The table lists 7 point defects in crystals that contain tellurium with their maximum atomic spin moment and gap between filled and empty levels. We calculate all values with PBEsol in GPAW 26.7.0. Before these calculations we relax all structures with PBE.

| crystal | crystal structure | defect | max. spin moment of an atom (μB) | gap between filled and empty levels (eV) |
|---|---|---|---|---|
| ZnCdTe2 | P3m1 | Mn-doped, cell of 36 atoms | 4.112 | 0.531 |
| CrGeTe3 | – | 25% V, sheet | 2.885 | 0.000 |
| WTe2 | – | W-on-Te antisite, sheet, cell of 36 atoms | 0.806 | 0.000 |
| MgTe2 | Pa-3 | I-doped, cell of 24 atoms | 0.273 | 0.261 |
| TeO2 | P4_32_12 | P-doped, cell of 24 atoms | 0.258 | 0.019 |
| Li3SbTe4 | P-43m | As-doped, cell of 32 atoms | 0.240 | 0.000 |
| MgTe | Cmc2_1 | Bi-doped, +1.5% biaxial strain in the (10-10) plane, cell of 32 atoms | 0.209 | 0.240 |

Mn-doped ZnCdTe2 has the largest maximum atomic spin moment in the table, at 4.112 μB. Bi-doped MgTe has the smallest, at 0.209 μB. We find no clear link between the gap between filled and empty levels and the maximum atomic spin moment in these crystals.